Longitudinal speed of sound and elastic constant C44 of crystals that contain calcium

Calculations with MACE-MPA-0 in MACE give the longitudinal speed of sound and elastic constant C44 shown here. The set holds 14 crystals that contain calcium.

```
crystal,structure,longitudinal speed of sound (km/s),C44 (GPa)
Ca2SnPBr3,P4/mmm,3.8,9.3
CaPbC2O6,R-3,4.7,25.0
CaTaO3,cubic perovskite,6.3,27.7
CaNb2PbO6,P4/mmm,6.1,28.5
CaSiGe,R3m,5.9,40.1
BaCaNb2O6,Fm-3m,6.9,47.4
Sr3CaPtO6,R-3c,5.2,51.7
CaTa2O6,P4_2/mnm,6.3,55.2
Ca2TiRuO6,P4/mmm,7.7,55.9
CaZnO2,I4_1/amd,6.6,60.9
CaHfO3,cubic perovskite,6.7,65.4
SrCaHf2O6,P4/mmm,6.4,66.0
BaCaZr2O6,Fm-3m,7.3,69.4
Ca4ZnO5,I4/mmm,7.4,76.8
```

Of all the crystals here, Ca2TiRuO6 has the highest longitudinal speed of sound. Its value is 7.7 km/s. The lowest longitudinal speed of sound is that of Ca2SnPBr3, 3.8 km/s. In most cases, the longitudinal speed of sound is higher when the elastic constant C44 is higher. This is a tendency, not a law. Sr3CaPtO6 goes against this. Its elastic constant C44 is higher than that of CaTaO3, 51.7 GPa against 27.7 GPa. Yet its longitudinal speed of sound is lower: 5.2 km/s against 6.3 km/s.